We ran MN15 calculations in VASP 6.6.1 on 9 crystals of four elements and collected their mean nearest-neighbour distance, density and band gap in the table below.

| crystal | mean nearest-neighbour distance (Å) | density (g/cm³) | band gap (eV) |
|---|---|---|---|
| LiAlCd2Se4 (I-42m) | 2.47 | 4.6 | 3.82 |
| AlCd2AgSe4 (I-42m) | 2.48 | 5.3 | 3.08 |
| Ga2Cu2Te3S (C2) | 2.43 | 5.7 | 2.90 |
| AlCd2AuSe4 (I-42m) | 2.48 | 6.1 | 2.55 |
| MgCu2GeTe4 (I-42m) | 2.62 | 5.4 | 2.37 |
| InAgTeSe (I2_12_12_1) | 2.66 | 5.9 | 2.02 |
| CdCu2GeTe4 (I-42m) | 2.62 | 6.0 | 2.01 |
| ZnCu2GeTe4 (I-42m) | 2.59 | 5.9 | 1.88 |
| Cu2HgGeTe4 (I-42m) | 2.62 | 6.6 | 1.63 |

If you sort by density, you will see the band gap fall as the density rises for most of the crystals, though not for every one. For AlCd2AuSe4 and ZnCu2GeTe4 the rule breaks down. The density is 6.1 g/cm³ for AlCd2AuSe4 and 5.9 g/cm³ for ZnCu2GeTe4, while the band gap is 2.55 eV for AlCd2AuSe4 and 1.88 eV for ZnCu2GeTe4, so the band gap of AlCd2AuSe4 is larger.